# Table of formation energy and maximum atomic spin moment for crystals that contain palladium

Calculated data: formation energy and maximum atomic spin moment of 9 crystals that contain palladium. Method: PBE. Program: VASP 6.6.1. The mean atomic mass is not a calculated result. It follows from the formula.

| crystal | structure | formation energy (eV/atom) | max. spin moment of an atom (μB) | mean atomic mass (u) |
|---|---|---|---|---|
| VMn2Co6Pd3 | R-3m | 0.037 | 2.8 | 69.47 |
| CoPd | CsCl type | 0.182 | 2.0 | 82.68 |
| Fe2Pd3 | I4/mmm | -0.020 | 3.2 | 86.19 |
| Mn3Pd5Sn2 | R-3m | -0.340 | 4.0 | 93.43 |
| GaCoPd | Pnma | -0.261 | 1.0 | 78.36 |
| Co5AgPd | P2_1/m | 0.183 | 1.8 | 72.71 |
| MnPd | NiAs type | -0.015 | 3.8 | 80.68 |
| Fe5CoPd3Rh | P4mm | -0.032 | 3.0 | 76.03 |
| Mn4PdPt | R-3m | 0.324 | 3.9 | 86.88 |

Mn3Pd5Sn2 has the largest maximum atomic spin moment in the table, 4.0 μB. GaCoPd has the smallest maximum atomic spin moment, 1.0 μB. There is a tendency here. Crystals with a larger maximum atomic spin moment usually have a higher mean atomic mass.

Compare VMn2Co6Pd3 with GaCoPd. VMn2Co6Pd3 has the larger maximum atomic spin moment (2.8 μB against 1.0 μB), but its mean atomic mass is lower (69.47 u against 78.36 u). Mean maximum atomic spin moment: 2.1 μB for the 5 crystals that contain cobalt, 3.7 μB for the rest.